The rows hold 12 crystals of space group Pmm2. Their minimum direct gaps are calculated values, obtained with HSE06 in VASP 6.6.1. The structures were relaxed beforehand with r2SCAN. Mean atomic mass comes from the formula alone, not from the calculations.

```json
[
  {"crystal": "AlIn5As4P2", "mean atomic mass (u)": 80.2, "minimum direct gap (eV)": 0.988},
  {"crystal": "TaVO5", "mean atomic mass (u)": 44.6, "minimum direct gap (eV)": 2.632},
  {"crystal": "In6Sb5P", "mean atomic mass (u)": 110.7, "minimum direct gap (eV)": 0.156},
  {"crystal": "NaLiSb2Se4", "mean atomic mass (u)": 73.7, "minimum direct gap (eV)": 0.525},
  {"crystal": "Zr3TiO8", "mean atomic mass (u)": 37.5, "minimum direct gap (eV)": 4.397},
  {"crystal": "GaBAsP", "mean atomic mass (u)": 46.6, "minimum direct gap (eV)": 1.114},
  {"crystal": "YSc2AlN4", "mean atomic mass (u)": 32.7, "minimum direct gap (eV)": 1.388},
  {"crystal": "YSc2InN4", "mean atomic mass (u)": 43.7, "minimum direct gap (eV)": 1.820},
  {"crystal": "ZnHgTeS", "mean atomic mass (u)": 106.4, "minimum direct gap (eV)": 0.615},
  {"crystal": "Ga6Sb5P", "mean atomic mass (u)": 88.2, "minimum direct gap (eV)": 0.637},
  {"crystal": "Al6Sb5P", "mean atomic mass (u)": 66.8, "minimum direct gap (eV)": 1.300},
  {"crystal": "MgPbSeS", "mean atomic mass (u)": 85.6, "minimum direct gap (eV)": 2.443}
]
```

No crystal in the table exceeds Zr3TiO8 in minimum direct gap, at 4.397 eV. None falls below In6Sb5P, at 0.156 eV. Crystals with a larger minimum direct gap tend to have a lower mean atomic mass. MgPbSeS and GaBAsP go against this. MgPbSeS has the larger minimum direct gap (2.443 eV against 1.114 eV) but the higher mean atomic mass (85.6 u against 46.6 u). TaVO5 and YSc2AlN4 are another exception. TaVO5 has the larger minimum direct gap, 2.632 eV against 1.388 eV. Yet its mean atomic mass is higher, 44.6 u against 32.7 u. Going down a group gives Al6Sb5P 1.300 eV, Ga6Sb5P 0.637 eV, In6Sb5P 0.156 eV. The minimum direct gap goes down every time. Of the crystals, 4 contain antimony. Their mean minimum direct gap is 0.654 eV, against 1.925 eV for the others.